### Ionisation energy, electron affinity and band gap of films with (11-20) faces

Calculated values of ionisation energy, electron affinity and band gap are reported here for 11 films with (11-20) faces. They were obtained with GPAW 26.7.0 at the PBE+D3(BJ) level. Prior to these calculations, the geometries were optimised with PBE.

| crystal | crystal structure | film | ionisation energy (eV) | electron affinity (eV) | band gap (eV) |
|---|---|---|---|---|---|
| Ge3Sn(11-20) | R3m | 8.5 Å, H-capped | 4.4 | 3.655 | 0.7 |
| AlGaBiSb(11-20) | – | 9 Å, Bi at the surface | 4.4 | 3.847 | 0.6 |
| In2SbAs(11-20) | R3m | 9.1 Å | 4.7 | 4.060 | 0.7 |
| Ga2InSb2P(11-20) | P3m1 | 6.5 Å | 4.8 | 4.325 | 0.5 |
| InCuO2(11-20) | P3m1 | 3.5 Å | 4.9 | 4.027 | 0.9 |
| In3As2P(11-20) | P3m1 | 8.6 Å | 4.9 | 3.924 | 1.0 |
| GaInSbP(11-20) | P3m1 | 4.3 Å | 5.1 | 3.612 | 1.5 |
| ZnBeTeS(11-20) | R3m | 5.9 Å | 5.4 | 3.546 | 1.9 |
| AlGaAsN(11-20) | P3m1 | 3.6 Å | 5.5 | 3.287 | 2.2 |
| K2NaCl3(11-20) | P-3m1 | 8.6 Å | 6.0 | 1.615 | 4.4 |
| CaClF(11-20) | P6_3/mmc | 7.8 Å | 7.1 | 1.802 | 5.3 |

There is a broad tendency for the band gap to increase with the ionisation energy: entries with a higher ionisation energy mostly show a larger band gap. The trend does not hold for Ga2InSb2P(11-20) and Ge3Sn(11-20). The ionisation energy is higher for Ga2InSb2P(11-20) (4.8 eV) than for Ge3Sn(11-20) (4.4 eV), but the band gap of Ga2InSb2P(11-20), 0.5 eV, is smaller than the 0.7 eV of Ge3Sn(11-20).